Calculated distance to the site's neighbours and change in volume per atom of point defects in crystals that contain silicon

This table gives calculated distance to the site's neighbours and change in volume per atom for 15 point defects in crystals that contain silicon. The method is CHGNet 0.3.0, and the calculations were done in the chgnet package.

```
crystal    crystal structure                                                              defect  mean distance to neighbours (Å)  change in volume (%)
Hf3Si2                P4/mbm                                                            8.33% Zr                             2.79                  0.42
Si3Ge5                  P3m1                                                              10% Sb                             2.68                  2.94
Co4Si3Ge                  R3                                                            12.5% Pt                             2.65                  4.68
Si5Ge2Sn                 R3m                                          Sb-doped, cell of 32 atoms                             2.63                  0.30
CoNi3Si8                Cmmm                                                            12.5% As                             2.62                  2.56
Si3Ge                   P3m1                                          Al-doped, cell of 48 atoms                             2.48                  0.55
Si7Ge                     Cm                                                            7.14% Al                             2.48                  1.83
SiGe             zinc blende                                                            6.25% As                             2.43                 -0.27
Si2GeN4               P2_1/m                                                             6.25% S                             2.22                  3.91
ZnSiN2                   R3m  In-doped, −1% biaxial strain in the (0001) plane, cell of 28 atoms                             2.12                  1.72
SiGe5                   Imm2                                                               20% B                             2.09                 -3.52
NbSiC2                P6_3mc                                                              25% Ga                             2.01                  2.33
SiGeO4                  Cmmm                                          Ga-doped, cell of 24 atoms                             1.95                  0.90
Y2Si2O7                 C2/m                                                              25% Ga                             1.84                  2.98
NbSi2BiO8              I-4m2                                           V-doped, cell of 36 atoms                             1.74                  2.56
```

Sorted by change in volume per atom, the crystals show no orderly pattern in their distances to the site's neighbours. Compare Si3Ge5 with 10% Sb and Y2Si2O7 with 25% Ga. Their changes in volume per atom nearly match at 2.94 % and 2.98 %, while their distances to the site's neighbours are 2.68 Å and 1.84 Å.